The volume per atom and density of the 9 crystals that contain zirconium in the following table are calculated values, obtained with SevenNet-l3i5 as implemented in SevenNet 0.13.0. The mean atomic mass is fixed by the formula of each crystal and is therefore not a calculated quantity.

```
crystal                    volume per atom (Å³)  mean atomic mass (u)  density (g/cm³)
Zr3GaMo3Sn (R3)                           18.46                    94            8.432
Zr2HfTiN2 (Amm2)                          15.19                    73            7.957
Zr2CN (Fmmm)                              12.77                    52            6.776
NaLaZr2O6 (Imm2)                          13.95                    44            5.243
ZrVCN (R3m)                               10.67                    42            6.546
Ca2ZrSnO6 (Amm2)                          14.23                    39            4.505
BaZrAl2O6 (P4/mmm)                        10.77                    38            5.838
CaZrO3 (cubic perovskite)                 14.43                    36            4.128
ZrTiO4 (Pmmm)                             12.09                    34            4.648
```

At one end of the range stands Zr3GaMo3Sn, whose density of 8.432 g/cm³ is the highest in the table, and at the other end CaZrO3, with 4.128 g/cm³. There is a general tendency for the mean atomic mass to be higher in crystals whose density is higher. This is not without exceptions. ZrVCN, whose density of 6.546 g/cm³ is higher than that of NaLaZr2O6 (5.243 g/cm³), has a mean atomic mass of 42 u, which is lower than the 44 u of NaLaZr2O6. Density is the mean atomic mass over the volume per atom, so NaLaZr2O6 can be less dense than ZrVCN while having heavier atoms only if they take up more room. They do, at 13.95 Å³ per atom against 10.67 Å³. For the 5 crystals that contain oxygen, the mean density comes to 4.872 g/cm³, and for the others to 7.428 g/cm³.